**Films with (11-20) faces that contain antimony: surface energy and mean nearest-neighbour distance**

Below are 10 films with (11-20) faces that contain antimony with their surface energy and mean nearest-neighbour distance. All values come from PET-OMat-S calculations run in UPET.

```
crystal             crystal structure    film  surface energy (J/m²)  mean nearest-neighbour distance (Å)
HfFe2MoSb2(11-20)                 R3m   4.2 Å                    1.6                                2.381
Al3Ga2SbAs4(11-20)                R3m   6.2 Å                    0.6                                2.492
Ga2SbP(11-20)                    R-3m   7.4 Å                    0.4                                2.573
InCuAuSb(11-20)                  P3m1   6.5 Å                    0.6                                2.658
Al3GaSb4(11-20)                   R3m   8.7 Å                    0.5                                2.683
Al2GaSb3(11-20)                  P3m1   6.5 Å                    0.5                                2.685
Al4InSb5(11-20)                   R3m   6.7 Å                    0.5                                2.704
AlGa2InSb4(11-20)                 R3m  11.0 Å                    0.4                                2.706
CdSnSb2(11-20)                    R3m   4.7 Å                    0.3                                2.793
Ca2SbBr(11-20)                  P-6m2  10.6 Å                    0.1                                3.059
```

The largest mean nearest-neighbour distance in the table belongs to Ca2SbBr(11-20) (3.059 Å), the smallest to HfFe2MoSb2(11-20) (2.381 Å). Crystals with a higher surface energy mostly have a smaller mean nearest-neighbour distance. Al2GaSb3(11-20) goes against this tendency. Its surface energy is higher than that of Ga2SbP(11-20) (0.5 J/m² against 0.4 J/m²), yet its mean nearest-neighbour distance is larger (2.685 Å against 2.573 Å).